Here are 11 films that contain copper with their surface energy, work function and density of states near the Fermi level, all calculated with PBEsol in GPAW.

```json
[
  {"crystal": "Al2Cu3(100)", "crystal structure": "C2/m", "film": "10.6 Å", "surface energy (J/m²)": 1.7, "work function (eV)": 4.505, "DOS within 0.2 eV of the Fermi level (states/eV per atom)": 0.30},
  {"crystal": "CsCoCuS2(100)", "crystal structure": "I-4m2", "film": "7.7 Å", "surface energy (J/m²)": 0.4, "work function (eV)": 3.701, "DOS within 0.2 eV of the Fermi level (states/eV per atom)": 0.65},
  {"crystal": "Al4CuIr(100)", "crystal structure": "I422", "film": "9.0 Å", "surface energy (J/m²)": 1.7, "work function (eV)": 4.249, "DOS within 0.2 eV of the Fermi level (states/eV per atom)": 0.41},
  {"crystal": "LiBeCuIr(110)", "crystal structure": "F-43m", "film": "7.8 Å", "surface energy (J/m²)": 1.5, "work function (eV)": 3.635, "DOS within 0.2 eV of the Fermi level (states/eV per atom)": 0.29},
  {"crystal": "HfCu2P2(10-11)", "crystal structure": "P-3m1", "film": "8.6 Å", "surface energy (J/m²)": 1.8, "work function (eV)": 5.268, "DOS within 0.2 eV of the Fermi level (states/eV per atom)": 0.44},
  {"crystal": "Cu6Ag(001)", "crystal structure": "C2/m", "film": "5.7 Å", "surface energy (J/m²)": 2.0, "work function (eV)": 4.488, "DOS within 0.2 eV of the Fermi level (states/eV per atom)": 0.32},
  {"crystal": "Li4AlCu2Ag(11-20)", "crystal structure": "R-3m", "film": "10.6 Å", "surface energy (J/m²)": 0.8, "work function (eV)": 3.380, "DOS within 0.2 eV of the Fermi level (states/eV per atom)": 0.40},
  {"crystal": "CuO(101)", "crystal structure": "P4_2/mmc", "film": "12.6 Å", "surface energy (J/m²)": 0.8, "work function (eV)": 5.467, "DOS within 0.2 eV of the Fermi level (states/eV per atom)": 0.59},
  {"crystal": "Cu3Se2(100)", "crystal structure": "P-42_1m", "film": "12.5 Å", "surface energy (J/m²)": 1.2, "work function (eV)": 5.481, "DOS within 0.2 eV of the Fermi level (states/eV per atom)": 0.68},
  {"crystal": "BaCu2As2(101)", "crystal structure": "I4/mmm", "film": "7.9 Å", "surface energy (J/m²)": 0.7, "work function (eV)": 4.360, "DOS within 0.2 eV of the Fermi level (states/eV per atom)": 0.46},
  {"crystal": "Ti2CuRu(110)", "crystal structure": "P4/mmm", "film": "4.3 Å", "surface energy (J/m²)": 2.1, "work function (eV)": 4.275, "DOS within 0.2 eV of the Fermi level (states/eV per atom)": 1.06}
]
```

Ti2CuRu(110) has the highest surface energy in the table, 2.1 J/m², and CsCoCuS2(100) the lowest, 0.4 J/m². Sorting by work function does not bring the surface energy into any clear order in this set. The work function hardly separates CsCoCuS2(100) (3.701 eV) from LiBeCuIr(110) (3.635 eV), while the surface energy does: 0.4 J/m² for CsCoCuS2(100), 1.5 J/m² for LiBeCuIr(110).